Calculated with PET-MAD-S 1.6 in UPET, the formation energy and lattice parameter a of 7 crystals of space group P-6m2 that contain boron are collected in the table below. The mean atomic mass is not a calculated result. It follows directly from the formula.

| crystal | formation energy (eV/atom) | a (Å) | mean atomic mass (u) |
|---|---|---|---|
| Cd3Pb3B2C2 | 1.1293 | 3.984 | 100.45 |
| Cd3Sn3B2C2 | 0.9204 | 3.813 | 73.90 |
| TaNbB2 | -0.1572 | 3.853 | 73.87 |
| Na2TlBC2 | 1.0685 | 3.460 | 47.53 |
| Na2InBC2 | 0.8510 | 3.414 | 32.61 |
| Na2GaBC2 | 0.3162 | 3.162 | 25.09 |
| Na2AlBC2 | 0.2483 | 3.159 | 17.97 |

Of all entries, Cd3Pb3B2C2 has the largest lattice parameter a at 3.984 Å, while Na2AlBC2 has the smallest at 3.159 Å. Lattice parameter a and mean atomic mass tend to rise together here, with some exceptions. One exception: TaNbB2 has the larger lattice parameter a (3.853 Å against 3.813 Å for Cd3Sn3B2C2), yet its mean atomic mass (73.87 u) is lower than that of Cd3Sn3B2C2 (73.90 u).

Not all of these crystals are known to be makeable. Calculations of this kind do not settle the question, and some exist only on paper.